The values below are lattice parameter c and formation energy of 8 crystals of space group C2, computed with r2SCAN+rVV10 as implemented in the unnamed plane-wave code.

| crystal | c (Å) | formation energy (eV/atom) |
|---|---|---|
| ZrWO5 | 5.457 | -2.865 |
| Li4TiCO6 | 5.555 | -2.367 |
| Nb3AsP2 | 7.527 | -1.017 |
| Rb4Ni3Pd3S8 | 5.996 | -0.918 |
| VCrP2Se8 | 6.439 | -0.444 |
| ZrRuSi2Ge2 | 5.070 | -0.251 |
| NiPd5C2 | 5.570 | 0.155 |
| AuPd5C2 | 5.533 | 0.253 |

In this table, lattice parameter c and formation energy show no clear relation. In lattice parameter c, Li4TiCO6 and NiPd5C2 are close, at 5.555 Å and 5.570 Å, yet in formation energy they are well apart, at -2.367 eV/atom and 0.155 eV/atom. The formation energy ranges from -2.865 eV/atom for ZrWO5 to 0.253 eV/atom for AuPd5C2.